**Ionisation energy, band gap and electron affinity of films that contain fluorine**

Below are 10 films that contain fluorine with their ionisation energy, band gap and electron affinity. All values were calculated in GPAW 26.7.0 at the HSE06@PBE level. These calculations use geometries relaxed earlier with PBE.

| crystal | crystal structure | film | ionisation energy (eV) | band gap (eV) | electron affinity (eV) |
|---|---|---|---|---|---|
| KF(001) | rock salt | 13.6 Å | 7.787 | 7.11 | 0.67 |
| BaCdSbF(100) | P4/nmm | 4.6 Å | 4.010 | 1.20 | 2.81 |
| CaClF(11-20) | P6_3/mmc | 5.9 Å | 7.952 | 6.40 | 1.55 |
| PbF2(001) | Pnma | 15.7 Å | 7.572 | 5.65 | 1.93 |
| LiAgF2(110) | I-42d | 3.7 Å | 7.724 | 4.54 | 3.19 |
| CaIF(11-20) | P6_3/mmc | 11.0 Å | 6.552 | 4.72 | 1.83 |
| SrPbF4(11-20) | R-3m | 4.2 Å | 7.874 | 6.56 | 1.32 |
| ZnF2(001) | rutile | 7.9 Å | 9.682 | 5.87 | 3.81 |
| RbF(001) | rock salt | 14.4 Å | 7.442 | 6.76 | 0.68 |
| LiHF2(11-20) | R-3m | 7.6 Å | 10.512 | 9.48 | 1.03 |

The band gap broadly runs against the electron affinity: a larger electron affinity usually comes with a smaller band gap. Compare ZnF2(001) with BaCdSbF(100): ZnF2(001) has the larger electron affinity (3.81 eV against 2.81 eV) but the larger band gap (5.87 eV against 1.20 eV).